Calculated densities of states near the Fermi level: crystals that contain arsenic

The table below collects the densities of states near the Fermi level for 8 crystals that contain arsenic, computed with r2SCAN in GPAW. One thing to keep in mind is that the structures were relaxed beforehand with a different method, PBEsol. Unlike the other columns, the mean atomic mass follows from the formula alone.

```
crystal            DOS within 0.2 eV of the Fermi level (states/eV per atom)  mean atomic mass (u)
Al2GaAsN2 (P3m1)                                                        0.19                    38
Sc2TlAs2P (P-6m2)                                                       0.29                    79
Ta3Si4As2 (C222)                                                        0.33                    89
InBSbAs (Pmm2)                                                          0.44                    81
BaCu2AsP (I4mm)                                                         0.45                    74
CoAs (Pnma)                                                             0.56                    67
BaNi2SbAs (I4mm)                                                        0.66                    90
VZnAs (C2)                                                              0.72                    64
```

- Of all the crystals here, VZnAs gives the highest density of states near the Fermi level, 0.72 states/eV per atom, and Al2GaAsN2 the lowest density of states near the Fermi level, 0.19 states/eV per atom.
- Sorting these crystals by mean atomic mass tells us nothing clear about their density of states near the Fermi level.
- Look at Ta3Si4As2 and BaNi2SbAs. Their mean atomic mass is nearly the same (89 u, 90 u), but the density of states near the Fermi level is not: 0.33 states/eV per atom for Ta3Si4As2, 0.66 states/eV per atom for BaNi2SbAs.